# Minimum direct gap, ionisation energy and electron affinity across sheets that contain selenium

These are calculated values, not measured ones: minimum direct gap, ionisation energy and electron affinity for 14 sheets that contain selenium, computed with PBE0@PBE using GPAW. The crystal structures were relaxed with r2SCAN+D3(BJ) beforehand, and these calculations use those geometries.

| crystal | form | minimum direct gap (eV) | ionisation energy (eV) | electron affinity (eV) |
|---|---|---|---|---|
| Bi2Se3 | single layer | 2.358 | 6.6 | 4.60 |
| WSe2 | 2 layers | 2.662 | 5.6 | 3.04 |
| HfSeS | 2 layers | 2.520 | 6.6 | 4.38 |
| AlSe | 4 layers | 3.558 | 5.6 | 2.96 |
| Zr2Se3S | 3 layers | 2.082 | 6.5 | 4.50 |
| ZrHf3Se8 | 2 layers | 2.006 | 6.3 | 4.39 |
| Ga4TeSe3 | 2 layers | 2.693 | 5.9 | 3.25 |
| Hf2SeS3 | 2 layers | 2.514 | 6.9 | 4.44 |
| Hf3Se5S | single layer | 3.169 | 6.5 | 4.24 |
| GaSe | single layer | 3.701 | 6.6 | 3.04 |
| BiSb3Te3Se3 | 2 layers | 1.206 | 5.5 | 4.28 |
| As2Se3 | 3 layers | 3.120 | 6.2 | 3.28 |
| InSe | 2 layers | 2.948 | 6.1 | 3.34 |
| HfSe2 | single layer | 3.140 | 6.4 | 4.26 |

Of all entries, GaSe has the largest minimum direct gap (3.701 eV), while the minimum direct gap of BiSb3Te3Se3 is smallest (1.206 eV). There is a tendency for the minimum direct gap to be smaller where the electron affinity is larger. An exception to this is Hf3Se5S compared with WSe2. Its electron affinity is larger (4.24 eV against 3.04 eV), and still its minimum direct gap (3.169 eV) is larger than that of WSe2 (2.662 eV). Bi2Se3 and BiSb3Te3Se3 are another exception: Bi2Se3 has the larger electron affinity (4.60 eV against 4.28 eV), yet its minimum direct gap is larger, at 2.358 eV compared with 1.206 eV for BiSb3Te3Se3. A close match in electron affinity does not mean a close minimum direct gap. Hf3Se5S and BiSb3Te3Se3 have 4.24 eV and 4.28 eV, but 3.169 eV and 1.206 eV.